# Calculated volume per atom and density of crystals that contain arsenic

For 16 crystals that contain arsenic, the table lists volume per atom and density as calculated at the PET-OMAD-S+D3(BJ) level in UPET 0.3.1. Unlike the other columns, the mean atomic mass is fixed by the formula.

| crystal | volume per atom (Å³) | mean atomic mass (u) | density (g/cm³) |
|---|---|---|---|
| BiSb6AsSe12 (Pm) | 24.62 | 98.11 | 6.617 |
| Ca3Ag3SbAsP (P-6) | 20.09 | 74.61 | 6.166 |
| Ga2InSbAs2 (Imm2) | 25.51 | 87.64 | 5.705 |
| GaIn3As4 (P3m1) | 26.04 | 89.23 | 5.690 |
| In6SbAs4P (Pm) | 27.82 | 95.11 | 5.678 |
| BAs (zinc blende) | 13.31 | 42.87 | 5.347 |
| AlIn2SbAs2 (Imm2) | 27.49 | 88.04 | 5.319 |
| Ga2In2SbAsP2 (Cm) | 24.59 | 78.46 | 5.298 |
| Ga3SbAsP (Imm2) | 22.83 | 72.80 | 5.296 |
| GaInAsP (P3m1) | 23.36 | 72.61 | 5.162 |
| Al2In3As5 (Imm2) | 25.14 | 77.30 | 5.106 |
| LiZnAs (half-Heusler) | 16.12 | 49.08 | 5.055 |
| B4AsN3 (P-43m) | 7.59 | 20.02 | 4.380 |
| Al3InAs2P2 (C2) | 22.13 | 50.94 | 3.823 |
| Al3InAs2P2 (Fmm2) | 22.14 | 50.94 | 3.821 |
| Mg3AsP (Cmme) | 21.48 | 35.76 | 2.764 |

The density is highest for BiSb6AsSe12 and lowest for Mg3AsP. I see a general tendency for mean atomic mass and density to increase together. Al2In3As5 and BAs go against this: Al2In3As5 has the higher mean atomic mass of the two (77.30 u against 42.87 u), yet its density is lower (5.106 g/cm³ against 5.347 g/cm³). Al2In3As5 is less dense than BAs even though its atoms are heavier. The reason is that they take up more room, with a volume per atom of 25.14 Å³ against 13.31 Å³, and density is the mean atomic mass divided by the volume per atom. Averaged over the 7 crystals that contain antimony, the density is 5.726 g/cm³. For the rest it is 4.572 g/cm³.